**Crystals of two elements: mean nearest-neighbour distance and net spin moment per atom**

For 10 crystals of two elements, the mean nearest-neighbour distance and net spin moment per atom were calculated with revPBE using the unnamed code, and the results are collected in the table below.

| crystal | structure | mean nearest-neighbour distance (Å) | net moment per atom (μB) |
|---|---|---|---|
| CrN | rock salt | 2.0920 | 1.32 |
| CoRu | R-3m | 2.6014 | 0.00 |
| CoPd | R-3m | 2.6659 | 0.00 |
| FeAu7 | Im-3m | 2.8515 | 0.41 |
| FeIr3 | Cu3Au type | 2.7159 | 0.82 |
| CoIr | R-3m | 2.6183 | 0.00 |
| TiSi2 | fluorite | 2.5900 | 0.14 |
| Au7Mo | Im-3m | 2.8858 | 0.48 |
| CoRh | R-3m | 2.6146 | 0.00 |
| MoO2 | rutile | 2.0237 | 0.67 |

Among the crystals that contain cobalt, 4 in all, the mean net spin moment per atom comes to 0.00 μB, whereas the other entries give a mean of 0.64 μB. No clear relationship between the mean nearest-neighbour distance and the net spin moment per atom emerges from this table.